We calculate the effective hole mass and Debye temperature of 10 crystals that contain sodium. We use PBEsol and run the calculations in VASP. The table below shows the results.

```
crystal,structure,hole mass (mₑ),elastic Debye temperature (K)
NaLaO2,R-3m,1.24,349.47
Na2HI,P4/mmm,1.18,216.74
NaAl2AgSe4,I-4,1.42,197.98
BaNa4S2Cl2,P4/mmm,1.28,195.42
KNaAlGaTe4,I222,0.52,180.00
NaLi2As,Heusler,0.27,398.60
Na5Li3Te4,P-43m,0.58,198.15
Na3LuY2S6,C2/m,0.52,341.91
NaGa2AgSe4,I-4,0.31,180.59
Na3AsS4,P-42_1c,0.94,212.28
```

At the top of the effective hole mass scale stands NaAl2AgSe4, with 1.42 mₑ. At the bottom stands NaLi2As, with 0.27 mₑ. Compare the Debye temperature with the effective hole mass. No clear trend links them in this set. BaNa4S2Cl2 and Na5Li3Te4 match closely in Debye temperature, at 195.42 K and 198.15 K. In effective hole mass they differ clearly, with 1.28 mₑ and 0.58 mₑ.